## Crystals with the rock-salt structure and their calculated band gap and volume per atom

For 8 crystals with the rock-salt structure, the band gap and volume per atom given here were obtained from r2SCAN calculations carried out with VASP.

```
crystal,band gap (eV),volume per atom (Å³)
NaI,4.45,33.46
CsI,4.44,59.55
CsCl,5.47,42.95
HgTe,0.00,28.37
CeNi,0.00,21.41
RaS,2.79,36.30
GaAs,0.00,18.92
AcB,0.00,25.86
```

In general, a larger volume per atom goes along with a larger band gap in this set. This is not without exceptions. CsI, whose volume per atom of 59.55 Å³ is larger than that of NaI (33.46 Å³), has a band gap of 4.44 eV, which is smaller than the 4.45 eV of NaI.